### Calculated maximum zone-centre phonon frequency without LO shift, Young's modulus and density for crystals of space group Pm

For this comparison I took 9 crystals of space group Pm and calculated their maximum zone-centre phonon frequency without LO shift, Young's modulus and density with MACE-MPA-0+D3(BJ), using MACE. No calculation lies behind the mean atomic mass. The formula fixes it.

| crystal | max. phonon at Γ, no LO shift (cm⁻¹) | mean atomic mass (u) | Young's modulus (GPa) | density (g/cm³) |
|---|---|---|---|---|
| HfPtSe2S2 | 314 | 99 | 46.6 | 7.626 |
| ZrHfTi2Se8 | 235 | 83 | 81.2 | 6.496 |
| Ga4Te2SeS | 281 | 81 | 51.4 | 5.124 |
| PtSn3Se3S5 | 319 | 79 | 59.3 | 5.836 |
| Ga8Te2Se5S | 291 | 77 | 49.0 | 5.008 |
| AlIn7As2P6 | 411 | 73 | 72.2 | 4.700 |
| Al4Ga2As3P3 | 424 | 47 | 101.7 | 3.647 |
| SiGe4SnN8 | 878 | 39 | 155.7 | 5.099 |
| Mg2ZnCdO4 | 572 | 36 | 88.0 | 4.646 |

The highest maximum zone-centre phonon frequency without LO shift in the table belongs to SiGe4SnN8, at 878 cm⁻¹, and the lowest to ZrHfTi2Se8, at 235 cm⁻¹. Crystals with a higher mean atomic mass mostly turn out to have a lower maximum zone-centre phonon frequency without LO shift.

HfPtSe2S2 and Ga4Te2SeS break the pattern. With 99 u, HfPtSe2S2 has the higher mean atomic mass (against 81 u for Ga4Te2SeS), while its maximum zone-centre phonon frequency without LO shift of 314 cm⁻¹ is higher than the 281 cm⁻¹ of Ga4Te2SeS. Averaging the maximum zone-centre phonon frequency without LO shift gives 288 cm⁻¹ for the 5 crystals that contain selenium and 571 cm⁻¹ for all the others.